# A table of formation energy and lattice parameter a for crystals of the NiAs type

The table below lists the formation energy and lattice parameter a of 8 crystals of the NiAs type, all calculated with r2SCAN in VASP.

| crystal | formation energy (eV/atom) | a (Å) |
|---|---|---|
| MoN | -0.5180 | 2.91 |
| TiS | -1.5899 | 3.27 |
| TiSe | -1.2212 | 3.43 |
| CrAs | -0.4006 | 3.63 |
| KS | -0.4791 | 3.78 |
| CoSb | -0.0578 | 3.84 |
| InBi | 0.0446 | 4.38 |
| MgBi | -0.1329 | 4.56 |

A larger lattice parameter a mostly comes with a higher formation energy in this table, though not in every case. Counterexample: TiS, lattice parameter a 3.27 Å, formation energy -1.5899 eV/atom, against MoN, lattice parameter a 2.91 Å, formation energy -0.5180 eV/atom. The lattice parameter a is larger for TiS, the formation energy lower. The table spans lattice parameter a values from 2.91 Å for MoN up to 4.56 Å for MgBi.